## Crystals of four elements: effective electron mass and minimum direct gap

This entry recorded the effective electron mass and minimum direct gap of 12 crystals of four elements. All values were calculated at the LDA level with VASP.

```
crystal                electron mass (mₑ)  minimum direct gap (eV)
La2Ag2Ge3O10 (I4/mmm)                 0.2                     0.96
RbCuPb2Cl6 (P4/mmm)                   0.4                     1.01
Zn3CdSe3S (R3m)                       0.1                     1.10
LuAlGa2S6 (R3)                        0.4                     1.18
ScInCu2O4 (P-3m1)                     0.5                     1.22
YTaGe2O6 (Fm-3m)                      0.3                     1.37
La2Zr3Ag2O10 (I4/mmm)                 0.6                     1.86
KLaTi2O6 (Pmm2)                       0.6                     1.99
SrTi2PbO6 (P4/mmm)                    0.6                     2.02
MgSnBi2O6 (R3)                        0.9                     3.21
Ba3SrTa2O9 (P-3m1)                    0.7                     3.52
LaYNb2O8 (C2)                         1.2                     3.67
```

A larger effective electron mass mostly went together with a larger minimum direct gap. The tendency did not hold for RbCuPb2Cl6 and YTaGe2O6. With a larger effective electron mass (0.4 mₑ against 0.3 mₑ), RbCuPb2Cl6 nevertheless had the smaller minimum direct gap of the two (1.01 eV against 1.37 eV). The largest effective electron mass was calculated for LaYNb2O8, at 1.2 mₑ, and the smallest effective electron mass for Zn3CdSe3S, at 0.1 mₑ.